Transverse speed of sound, elastic constant C11 and density of crystals of space group F-43m

This entry collects transverse speed of sound, elastic constant C11 and density of 7 crystals of space group F-43m. We calculated everything with PET-MAD-S 1.6+D3(BJ), using UPET.

| crystal | transverse speed of sound (km/s) | C11 (GPa) | density (g/cm³) |
|---|---|---|---|
| LiHfAlPd | 2.7 | 174.65 | 8.612 |
| Si4GePbN8 | 5.0 | 372.69 | 6.344 |
| LiTiAlPd | 3.4 | 166.71 | 5.526 |
| HfSi4GeN8 | 4.9 | 377.81 | 6.114 |
| LiZrAlPd | 3.2 | 169.38 | 6.148 |
| SiGe5N8 | 5.5 | 430.78 | 6.288 |
| TiSi4GeN8 | 6.2 | 433.45 | 4.617 |

The elastic constant C11 of TiSi4GeN8 is highest in the table at 433.45 GPa, while that of LiTiAlPd is lowest at 166.71 GPa. In most cases the crystal with the higher transverse speed of sound also has the higher elastic constant C11. LiTiAlPd and LiHfAlPd don't fit this. The transverse speed of sound of LiTiAlPd is higher (3.4 km/s vs. 2.7 km/s), but its elastic constant C11 of 166.71 GPa is lower than the 174.65 GPa of LiHfAlPd.